Computed densities of states near the Fermi level of crystals that contain vanadium

Below are densities of states near the Fermi level of 19 crystals that contain vanadium, calculated with r2SCAN using VASP 6.6.1. Before these calculations, all structures had been relaxed with PBE. The mean atomic mass is not a calculated result. It follows from the formula.

| crystal | structure | DOS within 0.2 eV of the Fermi level (states/eV per atom) | mean atomic mass (u) |
|---|---|---|---|
| Nb3VN4 | P-6m2 | 0.113 | 48.2 |
| BiVO4 | P-4m2 | 0.276 | 54.0 |
| Ta3VWC5 | R3m | 0.407 | 83.8 |
| VMoN2 | P3m1 | 0.409 | 43.7 |
| Ta3VMoC5 | R3m | 0.432 | 75.0 |
| ZrVSi | P4/nmm | 0.451 | 56.8 |
| VO2 | P4_2/mnm | 0.460 | 27.6 |
| VN | wurtzite | 0.471 | 32.5 |
| HfTi3VN5 | R3m | 0.483 | 44.3 |
| HfTi2VSi4 | Pmmm | 0.534 | 54.7 |
| VWAs2 | P-3m1 | 0.558 | 96.2 |
| HfVMn | Imma | 0.584 | 94.8 |
| ZrTi2V2N5 | Cm | 0.605 | 35.9 |
| TiVCu2 | Pmm2 | 0.763 | 56.5 |
| VFeN2 | R-3m | 0.820 | 33.7 |
| V6CoCu | P-6m2 | 1.236 | 53.5 |
| V3Ge | Pm-3n | 1.311 | 56.4 |
| V6NiCu | Pm-3 | 1.369 | 53.5 |
| VRuSi | half-Heusler | 1.458 | 60.0 |

Across these crystals, knowing the density of states near the Fermi level says little about the mean atomic mass. Density of states near the Fermi level ranges from 0.113 states/eV per atom for Nb3VN4 up to 1.458 states/eV per atom for VRuSi. For the 3 entries that contain copper, the mean density of states near the Fermi level comes to 1.123 states/eV per atom, while the rest come to 0.586 states/eV per atom. Close in density of states near the Fermi level, at 0.407 states/eV per atom and 0.409 states/eV per atom, the crystals Ta3VWC5 and VMoN2 are far apart in mean atomic mass, at 83.8 u and 43.7 u.